Films with (0001) faces: density of states near the Fermi level, surface energy, work function and mean nearest-neighbour distance from calculation

For 18 films with (0001) faces, the density of states near the Fermi level, surface energy, work function and mean nearest-neighbour distance were computed with PBEsol in the unnamed plane-wave code, and the results appear in the table.

| crystal | crystal structure | film | DOS within 0.2 eV of the Fermi level (states/eV per atom) | surface energy (J/m²) | work function (eV) | mean nearest-neighbour distance (Å) |
|---|---|---|---|---|---|---|
| Ti2O3(0001) | R-3c | 9.3 Å | 1.00 | 1.8 | 3.185 | 1.93 |
| Co3Si(0001) | P6_3/mmc | 7.8 Å | 1.64 | 2.6 | 5.017 | 2.38 |
| Nb3S4(0001) | P6_3/m | 8.4 Å | 0.65 | 1.3 | 4.372 | 2.41 |
| Co(0001) | hcp | 6.0 Å | 1.16 | 2.6 | 5.165 | 2.41 |
| Pt2Si3(0001) | P6_3/mmc | 18.1 Å | 0.30 | 1.3 | 4.322 | 2.44 |
| Fe3Sn(0001) | P6_3/mmc | 4.3 Å | 1.12 | 1.6 | 4.600 | 2.45 |
| W4Mo(0001) | R-3m | 4.5 Å | 0.70 | 3.8 | 4.040 | 2.48 |
| InNi3(0001) | P6_3/mmc | 8.3 Å | 1.19 | 1.8 | 4.826 | 2.50 |
| Cu(0001) | hcp | 8.2 Å | 0.36 | 1.6 | 4.943 | 2.50 |
| HfNi3(0001) | R-3m | 19.0 Å | 0.25 | 2.4 | 4.637 | 2.51 |
| Mn3Sn(0001) | P6_3/mmc | 6.4 Å | 1.32 | 2.0 | 4.543 | 2.53 |
| Cu3Ge(0001) | P6_3/mmc | 12.5 Å | 0.30 | 1.1 | 4.764 | 2.55 |
| Ti(0001) | P6/mmm | 14.9 Å | 0.99 | 2.1 | 3.389 | 2.64 |
| Pd2Rh(0001) | CdI2 type | 13.5 Å | 2.01 | 1.7 | 5.232 | 2.69 |
| Pt2Sn3(0001) | P6_3/mmc | 19.5 Å | 0.40 | 0.9 | 4.000 | 2.72 |
| InAuSn(0001) | R-3m | 15.3 Å | 0.42 | 0.5 | 4.184 | 2.84 |
| Ag(0001) | P6_3/mmc | 16.5 Å | 0.29 | 1.0 | 4.551 | 2.85 |
| Lu(0001) | hcp | 13.4 Å | 2.21 | 1.3 | 3.412 | 3.31 |

No clear link between the surface energy and the work function emerged from these values. The work function ranged from 3.185 eV for Ti2O3(0001) to 5.232 eV for Pd2Rh(0001).